Using Quantum ESPRESSO 7.5 and the revPBE method, we computed the formation energy and volume per atom for 10 crystals that contain aluminium, and the table gathers them in one place. One column is different in kind: the mean atomic mass is simply worked out from the formula of each crystal.

```
crystal	formation energy (eV/atom)	volume per atom (Å³)	mean atomic mass (u)
AlMo (R-3m)	-0.012	15.78	61.5
Zn2AlPd (F-43m)	-0.315	14.96	66.0
Li2AlPd (F-43m)	-0.507	14.57	36.8
ScAl5N6 (R32)	-1.191	10.67	22.0
LaAlO3 (R-3c)	-3.111	11.36	42.8
AlRu (CsCl type)	-0.628	13.70	64.0
AlCu (R-3m)	-0.120	13.98	45.3
ScMn4Al8 (I4/mmm)	-0.321	14.40	37.0
TaAl (R-3m)	-0.076	17.51	104.0
Al5InN6 (R32)	-0.814	11.01	27.8
```

The formation energy and the volume per atom are broadly linked, in that crystals with a higher formation energy mostly show a larger volume per atom. Compare AlCu and Li2AlPd: the formation energy is higher for AlCu (-0.120 eV/atom, against -0.507 eV/atom), while the volume per atom is smaller (13.98 Å³, against 14.57 Å³). The highest formation energy belongs to AlMo (-0.012 eV/atom), while LaAlO3 has the lowest (-3.111 eV/atom).

Volumes calculated with revPBE tend to be a little larger than measured ones, so the densities come out a little low.